### Defect formation energy and maximum shift of a host atom of point defects in crystals that contain sulfur: calculated values

The table below lists the defect formation energy and maximum shift of a host atom of 19 point defects in crystals that contain sulfur, as they were calculated with PET-OMat-S in UPET.

| crystal | crystal structure | defect | defect formation energy (eV) | max. shift of a host atom (Å) |
|---|---|---|---|---|
| Mg4CdS5 | R3m | S vacancy (site 3 of 5), cell of 29 atoms | 4.34 | 0.234 |
| Cd3Se2S | Cm | Cd vacancy (site 5 of 6), cell of 23 atoms | 3.32 | 0.204 |
| Zn3HgSeS3 | P3m1 | Se interstitial, cell of 33 atoms | 1.97 | 1.407 |
| Al4InCuS8 | R3m | S vacancy (next to 4 Al), cell of 27 atoms | 3.75 | 0.388 |
| Lu2MnS4 | spinel | Lu vacancy, cell of 27 atoms | 7.88 | 0.197 |
| Cd8TeSe3S4 | Pm | Te-on-Cd antisite (site 3 of 8), cell of 32 atoms | 2.72 | 0.336 |
| KScTeS | R3m | Sc interstitial, cell of 29 atoms | 1.96 | 0.327 |
| BiSbS3 | – | Sb-on-S antisite (next to 1 Bi and 2 Sb), sheet, cell of 20 atoms | 1.13 | 0.196 |
| Li2S | antifluorite | S vacancy, cell of 47 atoms | 4.89 | 0.039 |
| Mg2PbS3O12 | P6_3/m | H interstitial, cell of 37 atoms | 2.57 | 0.176 |
| SnSeS | – | Sn vacancy (next to 4 S and 2 Se), sheet, cell of 26 atoms | 3.17 | 1.258 |
| ZnS | P6_3mc | S vacancy (site 1 of 4), cell of 47 atoms | 3.59 | 0.500 |
| ZnHg3Se2S2 | Pmm2 | Se vacancy, cell of 31 atoms | 1.26 | 0.786 |
| BaS | rock salt | Li interstitial, cell of 33 atoms | 0.27 | 0.259 |
| MgTiS3 | Cm | Mg-on-Ti antisite (site 1 of 2), cell of 30 atoms | 2.89 | 0.181 |
| CrCuS2 | R3m | S vacancy (4-fold site), cell of 27 atoms | 3.49 | 0.067 |
| Pb8Te4Se3S | C2/m | S-on-Se antisite (site 1 of 2), cell of 32 atoms | 0.10 | 0.061 |
| Cd3SeS2 | P3m1 | Ne interstitial, cell of 55 atoms | 1.18 | 0.146 |
| Cd2SeS | P3m1 | Cu interstitial, cell of 37 atoms | 1.34 | 0.372 |

Between the maximum shift of a host atom and the defect formation energy, no clear relation could be made out for these crystals. Crystals that contain zinc, of which there were 3, had a mean maximum shift of a host atom of 0.898 Å, compared with 0.278 Å for all others.